# Comparing volume per atom and density across crystals of space group P6_3/mmc

The table below gives the volume per atom and density for 10 crystals of space group P6_3/mmc. All numbers come from PET-OMAD-S calculations run in UPET.

| crystal | volume per atom (Å³) | density (g/cm³) |
|---|---|---|
| NaLiSe2 | 21.6 | 3.614 |
| TiO2 | 24.1 | 1.835 |
| Mg3Be | 18.3 | 1.859 |
| InNi2 | 13.5 | 9.547 |
| CuSe | 19.4 | 6.109 |
| WMo3C4 | 10.3 | 10.496 |
| AlW3C2 | 12.2 | 13.697 |
| SnTe | 38.8 | 5.274 |
| Co3Si | 10.1 | 8.436 |
| Zn2Pb | 19.6 | 9.527 |

SnTe has a volume per atom of 38.8 Å³. This is the largest volume per atom in the table. Co3Si has the smallest volume per atom, at 10.1 Å³. Most crystals with a higher density show a smaller volume per atom. This does not have to hold for every pair. The trend does not hold for InNi2 and Co3Si. InNi2 has a density of 9.547 g/cm³, while Co3Si has 8.436 g/cm³. However, InNi2 has a volume per atom of 13.5 Å³, which is larger than the 10.1 Å³ of Co3Si. A larger volume per atom would make InNi2 less dense. Its atoms, however, are heavier on average than those of Co3Si. The values are 77 u and 51 u. Because density is mean atomic mass divided by volume per atom, InNi2 ends up denser.